# Crystals that contain aluminium and their band gaps

Listed below are 13 crystals that contain aluminium together with their band gaps. These values were obtained from calculations with PBEsol performed in VASP 6.6.1. Before these calculations, the structures were relaxed with r2SCAN. The column for the mean atomic mass was determined by the formula of each compound, not by the calculations.

\begin{tabular}{lrr}
\hline
crystal & mean atomic mass (u) & band gap (eV) \\
\hline
AlGa3In2Sb6 (P3m1) & 99.7 & 0.00 \\
AlIn5SbAs3PN (P1) & 82.7 & 0.00 \\
AlIn5SbAs3N2 (P1) & 81.3 & 0.00 \\
Al2In4B2Sb3As5 (Amm2) & 79.7 & 0.00 \\
Ta2NbAlCN3 (Pmm2) & 67.0 & 0.00 \\
AlGa3SbAsP2 (Cm) & 61.8 & 0.40 \\
Zr2AlC (P6\_3/mmc) & 55.4 & 0.00 \\
Sc2AlIn3N6 (Pmmm) & 45.4 & 0.76 \\
SrHfAl2O6 (P4/mmm) & 41.6 & 2.08 \\
Y2AlN3 (C2/m) & 41.1 & 0.53 \\
Y2Sc3Al2InN8 (Pmm2) & 37.1 & 0.61 \\
Al2PN (P-4m2) & 24.7 & 1.21 \\
AlBN2 (Pmc2\_1) & 16.5 & 4.04 \\
\hline
\end{tabular}

- Among the crystals in the table, 5 contain antimony. Their mean band gap was 0.08 eV, while that of the others was 1.15 eV.
- Crystals with a larger band gap generally had a lower mean atomic mass.
- A comparison of Sc2AlIn3N6 and Y2AlN3 gave a contrary result: Sc2AlIn3N6 had a larger band gap (0.76 eV, against 0.53 eV for Y2AlN3), but its mean atomic mass was higher (45.4 u, against 41.1 u).